The table below lists maximum zone-centre phonon frequency without LO shift, formation energy and mean nearest-neighbour distance for 14 crystals of space group Cm. All values were calculated with PET-OMAD-S in UPET 0.3.1.

```
crystal      max. phonon at Γ, no LO shift (cm⁻¹)  formation energy (eV/atom)  mean nearest-neighbour distance (Å)
ScAl2Ga3N6                                  737.9                      -1.061                                1.924
Al3Ga3AsN5                                  752.5                      -0.722                                1.948
Sc3Al2GaN6                                  726.5                      -1.408                                1.949
YScGa2N4                                    635.8                      -0.995                                2.103
TaNb5N6                                     658.4                      -1.330                                2.188
HfTaC2                                      661.7                      -0.902                                2.236
Al2InAsP2                                   431.5                      -0.409                                2.406
Si3GeSn2                                    453.1                       0.085                                2.446
Ru2MoSi4Ge2                                 437.8                      -0.370                                2.463
In6SbP5                                     322.1                      -0.160                                2.565
HfCu                                        224.2                      -0.141                                2.604
TaAl7CuMo2                                  382.0                      -0.249                                2.611
TaNb2Al7Cu                                  367.7                      -0.275                                2.671
TaWMo3                                      235.9                      -0.059                                2.715
```

The formation energy ranges from -1.408 eV/atom for Sc3Al2GaN6 to 0.085 eV/atom for Si3GeSn2. Crystals with a higher formation energy mostly have a larger mean nearest-neighbour distance as well. It is a tendency, not a strict rule. Si3GeSn2 is one case that doesn't fit. Its formation energy of 0.085 eV/atom is higher than the -0.275 eV/atom of TaNb2Al7Cu. Its mean nearest-neighbour distance of 2.446 Å is smaller than the 2.671 Å of TaNb2Al7Cu. A further case is Al3Ga3AsN5 next to TaNb5N6. The formation energy is -0.722 eV/atom for Al3Ga3AsN5 and -1.330 eV/atom for TaNb5N6, which makes it higher for Al3Ga3AsN5. The mean nearest-neighbour distance of Al3Ga3AsN5, at 1.948 Å, is still smaller than that of TaNb5N6, at 2.188 Å. 5 crystals in the table contain nitrogen. Their mean formation energy is -1.103 eV/atom, against -0.276 eV/atom for the others.